A table of volume per atom, density and minimum optical phonon frequency for crystals that contain tantalum

The following table gives 14 crystals that contain tantalum together with their volume per atom, density and minimum optical phonon frequency, as obtained from AM05 calculations run in SIESTA.

```
crystal       structure  volume per atom (Å³)  density (g/cm³)  min. optical phonon at Γ (cm⁻¹)
Mg2TaAlO6         Fm-3m                10.938             5.35                          −303.31
KCaZrTaO6         F-43m                13.244             5.61                          −176.86
LiTa2O5            Cmcm                14.221             6.55                            53.57
Ba2ScTaO6        P4/mmm                13.856             7.15                           −93.09
Ba2TaAlO6         Fm-3m                12.659             7.59                           138.69
TaGe2Pb            Pmm2                25.461             8.70                           −81.24
TaAlPb2O6         Fm-3m                12.106             9.85                            71.63
TaNiSi     half-Heusler                14.665            10.10                           242.48
TaV2        cubic Laves                14.681            10.66                           158.11
TaAlCo2          P4/mmm                12.475            10.84                           144.26
TaMoC2           P4/mmm                10.543            11.85                           142.63
HfTaC2           P4/mmm                11.485            13.86                           163.08
TaN             WC type                10.617            15.25                           535.41
Ta2C          CdI2 type                13.534            15.29                           131.80
```

The minimum optical phonon frequency ranges from −303.31 cm⁻¹ for Mg2TaAlO6 up to 535.41 cm⁻¹ for TaN. The minimum optical phonon frequency follows the density fairly well here. In most pairs of crystals, the one with the higher density also has the higher minimum optical phonon frequency.

Not every pair follows this pattern. Compare Ta2C and TaNiSi: Ta2C has the higher density, 15.29 g/cm³ to 10.10 g/cm³, and still its minimum optical phonon frequency, 131.80 cm⁻¹, is lower than the 242.48 cm⁻¹ of TaNiSi. A similar density does not guarantee a similar minimum optical phonon frequency. TaN has 15.25 g/cm³ and Ta2C has 15.29 g/cm³, yet their minimum optical phonon frequency values are 535.41 cm⁻¹ and 131.80 cm⁻¹.

In the table of phonon frequencies, a negative entry is how an imaginary frequency is usually written. An imaginary frequency means that the structure is not stable in this form.